For 7 crystals of the Cu3Au type that contain tin, the formation energy and volume per atom listed in the table are results of calculations carried out with GPAW at the LDA level. Only the mean atomic mass is independent of the calculations, being determined by the formula alone.

```
crystal  mean atomic mass (u)  formation energy (eV/atom)  volume per atom (Å³)
Ni3Sn                      74                     -0.2433                  12.0
Zn3Sn                      79                      0.1618                  16.6
Pd3Sn                     109                     -0.5373                  15.3
Ag3Sn                     111                     -0.0192                  17.5
Sn3Pb                     141                      0.0310                  26.5
Pt3Sn                     176                     -0.3978                  15.7
SnPb3                     185                      0.0078                  28.2
```

The volume per atom spans the range from 12.0 Å³ for Ni3Sn to 28.2 Å³ for SnPb3. The data suggest that the volume per atom is generally larger in crystals whose mean atomic mass is higher. One departure from the trend concerns Pt3Sn and Ag3Sn. Although the mean atomic mass of Pt3Sn is higher, at 176 u compared with 111 u, its volume per atom is smaller, 15.7 Å³ against 17.5 Å³. Along the series Ni3Sn 12.0 Å³, Pd3Sn 15.3 Å³, Pt3Sn 15.7 Å³, where only one element changes down a group of the periodic table, the volume per atom rises at every step.